In this round I calculated volume per atom and density for 8 crystals of two elements using the unnamed code with PBE, and I list the values here. The mean atomic mass column is taken from the formulas and not from any of the runs.

| crystal | structure | mean atomic mass (u) | volume per atom (Å³) | density (g/cm³) |
|---|---|---|---|---|
| Na2Pd | antifluorite | 50.8 | 27.39 | 3.1 |
| TiTa2 | Pn-3m | 136.6 | 25.28 | 9.0 |
| GeI | rock salt | 99.8 | 31.37 | 5.3 |
| ScTe2 | fluorite | 100.1 | 30.15 | 5.5 |
| Ba2Cu | P6/mmm | 112.7 | 34.52 | 5.4 |
| Ge2Sn | R-3m | 88.0 | 22.34 | 6.5 |
| Hg2O | Pmmm | 139.1 | 18.21 | 12.7 |
| Ta3S4 | C2/m | 95.9 | 17.50 | 9.1 |

Of the crystals in the table, Ba2Cu has the largest volume per atom (34.52 Å³) and Ta3S4 the smallest volume per atom (17.50 Å³). Broadly, a crystal with a larger volume per atom has a lower density in these results. The trend does not hold for Ba2Cu and Na2Pd. Although the volume per atom of Ba2Cu is larger (34.52 Å³ compared with 27.39 Å³), its density of 5.4 g/cm³ is higher than the 3.1 g/cm³ of Na2Pd. Ba2Cu is denser than Na2Pd even though it has the larger volume per atom. The reason is that its atoms are heavier on average: 112.7 u against 50.8 u. Since density is the mean atomic mass divided by the volume per atom, this accounts for the difference.